The table lists density of states near the Fermi level and Fermi velocity for 8 crystals of space group P3m1, calculated with PBEsol in FLEUR MaX-R8.1. The structures used here were relaxed with PBE in advance. Unlike the other columns, the mean atomic mass is taken from the formula.

| crystal | DOS within 0.2 eV of the Fermi level (states/eV per atom) | mean atomic mass (u) | mean Fermi velocity (×10⁵ m/s) |
|---|---|---|---|
| B2SbN | 0.25 | 39 | 4.18 |
| Cu2AsCl | 0.30 | 59 | 5.52 |
| InNiAuSn | 0.53 | 122 | 7.31 |
| PdPtSbAs | 0.56 | 125 | 6.08 |
| NbMoN2 | 0.61 | 54 | 3.13 |
| TiMoC | 0.63 | 52 | 2.02 |
| TiAlIr | 1.04 | 89 | 2.55 |
| FeCoNi | 1.24 | 58 | 2.43 |

As the Fermi velocity rises, the density of states near the Fermi level mostly falls. The trend does not hold for InNiAuSn and B2SbN. InNiAuSn has the higher Fermi velocity, 7.31 ×10⁵ m/s against 4.18 ×10⁵ m/s, but its density of states near the Fermi level is higher, 0.53 states/eV per atom against 0.25 states/eV per atom.